This table brings together 8 crystals that contain oxygen and reports their elastic constant C11, elastic constant C12 and onset of strong absorption, which we compute with PBEsol in VASP.

```json
[
  {"crystal": "SrCaTi2O6 (P4/mmm)", "C11 (GPa)": 354, "C12 (GPa)": 104.92, "onset of absorption above 10 per μm (eV)": 2.7},
  {"crystal": "CaTiO3 (cubic perovskite)", "C11 (GPa)": 366, "C12 (GPa)": 100.66, "onset of absorption above 10 per μm (eV)": 2.7},
  {"crystal": "TiO2 (I4_1/amd)", "C11 (GPa)": 358, "C12 (GPa)": 153.69, "onset of absorption above 10 per μm (eV)": 3.0},
  {"crystal": "Ba2HfTiO6 (Fm-3m)", "C11 (GPa)": 330, "C12 (GPa)": 100.12, "onset of absorption above 10 per μm (eV)": 3.1},
  {"crystal": "HfPbO3 (cubic perovskite)", "C11 (GPa)": 358, "C12 (GPa)": 93.15, "onset of absorption above 10 per μm (eV)": 3.2},
  {"crystal": "SiGe6O8 (F-43m)", "C11 (GPa)": 61, "C12 (GPa)": 30.94, "onset of absorption above 10 per μm (eV)": 3.2},
  {"crystal": "Mg5HgO6 (P-6m2)", "C11 (GPa)": 156, "C12 (GPa)": 145.13, "onset of absorption above 10 per μm (eV)": 4.0},
  {"crystal": "GeCO4 (I-4)", "C11 (GPa)": 119, "C12 (GPa)": 2.07, "onset of absorption above 10 per μm (eV)": 5.5}
]
```

Averaged over the 4 crystals that contain titanium, the onset of strong absorption comes to 2.9 eV, compared with 4.0 eV for the rest. A higher onset of strong absorption usually goes with a lower elastic constant C11, although the trend is not strict. One exception involves TiO2 and SrCaTi2O6. Although TiO2 has the higher onset of strong absorption, with 3.0 eV against 2.7 eV, its elastic constant C11 of 358 GPa is higher than that of SrCaTi2O6, 354 GPa.